# Calculated Poisson's ratio, shear modulus and maximum zone-centre phonon frequency without LO shift for crystals of space group Pm-3m

The table lists Poisson's ratio, shear modulus and maximum zone-centre phonon frequency without LO shift for 14 crystals of space group Pm-3m. All values were calculated with MACE-MPA-0 in MACE.

\begin{tabular}{lrrr}
\hline
crystal & Poisson's ratio & shear modulus (GPa) & max. phonon at Γ, no LO shift (cm⁻¹) \\
\hline
Pb4SeS3 & 0.287 & 23.85 & 100.3 \\
Y4Bi3Sb & 0.252 & 31.70 & 148.4 \\
Sr3GaO & 0.210 & 26.38 & 199.0 \\
Nb15Al & 0.445 & 18.65 & 249.3 \\
Eu3CdO4 & 0.258 & 55.78 & 269.7 \\
Ca3SbN & 0.201 & 44.26 & 291.1 \\
Sc4O & 0.249 & 44.97 & 302.2 \\
Eu3CoO4 & 0.238 & 62.26 & 308.8 \\
Y3InO & 0.231 & 46.38 & 315.9 \\
Sr3NiO4 & 0.212 & 61.73 & 350.8 \\
Hf3VN4 & 0.288 & 132.15 & 455.7 \\
ZnFe3N & 0.293 & 79.55 & 474.2 \\
MgNi3C & 0.319 & 68.96 & 503.3 \\
AlNi3C & 0.338 & 67.18 & 533.6 \\
\hline
\end{tabular}

There is a tendency here. A higher maximum zone-centre phonon frequency without LO shift mostly means a higher shear modulus. The tendency does not hold for AlNi3C and Hf3VN4. The maximum zone-centre phonon frequency without LO shift is 533.6 cm⁻¹ for AlNi3C and 455.7 cm⁻¹ for Hf3VN4. The shear modulus is 67.18 GPa for AlNi3C and 132.15 GPa for Hf3VN4, so lower for AlNi3C. For the 3 crystals that contain nickel, the mean maximum zone-centre phonon frequency without LO shift comes to 462.6 cm⁻¹. For all other crystals, it comes to 283.1 cm⁻¹.